We consider 9 crystals of space group P4/mmm that contain silicon. Their lattice parameter a and density of states near the Fermi level were calculated with the unnamed code at the r2SCAN+SOC level and are listed below. The mean atomic mass follows from the formula and is therefore not a calculated result.

\begin{tabular}{lrrr}
\hline
crystal & a (Å) & mean atomic mass (u) & DOS within 0.2 eV of the Fermi level (states/eV per atom) \\
\hline
TiMoSi4 & 3.187 & 43 & 0.3 \\
NbMoSi4 & 3.232 & 50 & 0.2 \\
PdMoSi2 & 3.086 & 65 & 0.5 \\
WMoSi4 & 3.206 & 65 & 0.1 \\
PdRuSi2 & 2.918 & 66 & 0.4 \\
Ru4SiGe & 3.985 & 84 & 1.2 \\
Pd4SiGe & 3.959 & 88 & 0.3 \\
PdIrSi2 & 2.874 & 89 & 0.6 \\
Pt4SiGe & 3.943 & 147 & 0.3 \\
\hline
\end{tabular}

In this table, the density of states near the Fermi level and the lattice parameter a show no clear relation. The lattice parameter a is largest for Ru4SiGe, at 3.985 Å, and smallest for PdIrSi2, at 2.874 Å.